# Formation energy, density and mean nearest-neighbour distance in crystals of three elements

The table lists the formation energy, density and mean nearest-neighbour distance of 10 crystals of three elements, calculated with PBE in GPAW. The mean atomic mass requires no calculation, since it is fixed by the chemical formula.

```
crystal    structure  formation energy (eV/atom)  density (g/cm³)  mean atomic mass (u)  mean nearest-neighbour distance (Å)
Mo6SnAs         Pm-3                        0.03            10.00                  96.2                                 2.55
CuAuSn2         C2/m                       −0.12             9.58                 124.5                                 2.73
Si5Ge5Sn2       P3m1                        0.09             4.22                  61.7                                 2.47
Al3PN2          Imm2                       −0.91             2.89                  23.3                                 1.99
TiCo2Sn      Heusler                       −0.37             8.37                  71.1                                 2.64
Al3CuIr         P3m1                       −0.58             7.14                  67.3                                 2.50
Si5Ge6Sn          Pm                        0.06             4.14                  57.9                                 2.44
NaCuF2        P4/mmm                       −1.72             4.16                  31.1                                 2.28
TiAl2W        P4/mmm                       −0.14             7.49                  71.4                                 2.76
NaCoO2         P-3m1                       −1.24             4.80                  28.5                                 2.06
```

- With 10.00 g/cm³, Mo6SnAs shows the highest density of the crystals listed, whereas Al3PN2 shows the lowest density, 2.89 g/cm³.
- Crystals with a higher density tend to have a higher mean atomic mass.
- The tendency does not hold for NaCoO2 relative to Si5Ge6Sn: with 4.80 g/cm³ against 4.14 g/cm³, NaCoO2 has the higher density, but its mean atomic mass of 28.5 u is lower than that of Si5Ge6Sn, 57.9 u.
- Density equals the mean atomic mass divided by the volume per atom. For Si5Ge6Sn the heavier atoms are more than offset by the larger volume per atom, 23.2 Å³ against 9.9 Å³ for NaCoO2, so Si5Ge6Sn is the less dense of the two.